Comparison of crystals of space group Cc by effective electron mass and mean nearest-neighbour distance

For 20 crystals of space group Cc, the table gives the effective electron mass and mean nearest-neighbour distance. These are calculated values, obtained with r2SCAN in the unnamed code. The mean atomic mass in the table is taken from the formula, not from the calculations.

| crystal | electron mass (mₑ) | mean atomic mass (u) | mean nearest-neighbour distance (Å) |
|---|---|---|---|
| Ca2MgSe3 | 0.29 | 56.90 | 2.6671 |
| Sb2TeSeS | 0.36 | 96.43 | 2.5869 |
| Cd3Se2S | 0.11 | 87.87 | 2.5839 |
| In3AsP2 | 0.05 | 80.22 | 2.5709 |
| CdSnAsP | 0.03 | 84.25 | 2.5622 |
| AlGaInAs3 | 0.07 | 72.72 | 2.4805 |
| MgZn3Se4 | 0.15 | 67.04 | 2.4648 |
| GaIn2AsP2 | 0.07 | 72.71 | 2.4475 |
| In2S3 | 0.24 | 65.16 | 2.4415 |
| GaInTeS2 | 0.27 | 75.25 | 2.3996 |
| BeCd2Se3 | 0.15 | 78.46 | 2.3782 |
| AgHgAsS3 | 0.64 | 79.93 | 2.3440 |
| BaSrIn2O5 | 0.30 | 59.40 | 2.1911 |
| AgHgAsO3 | 2.43 | 71.90 | 1.9218 |
| Ge3Sn3N8 | 0.19 | 49.01 | 1.8886 |
| TiGeN2O | 2.15 | 32.90 | 1.7982 |
| SiGe5N8 | 0.30 | 35.95 | 1.7949 |
| HfSi2N4 | 0.52 | 41.53 | 1.7555 |
| SiGeN2O | 0.42 | 28.95 | 1.6916 |
| NaH3SeO5 | 0.64 | 18.50 | 1.3793 |

The largest mean nearest-neighbour distance in the table belongs to Ca2MgSe3, at 2.6671 Å. At the other end, NaH3SeO5 has the smallest mean nearest-neighbour distance, at 1.3793 Å. Looking down the table, you will see that a higher mean atomic mass mostly comes with a larger mean nearest-neighbour distance, although not in every case. Ca2MgSe3 runs against this trend. Its mean nearest-neighbour distance is larger than that of AgHgAsS3 (2.6671 Å against 2.3440 Å), yet its mean atomic mass is lower (56.90 u against 79.93 u).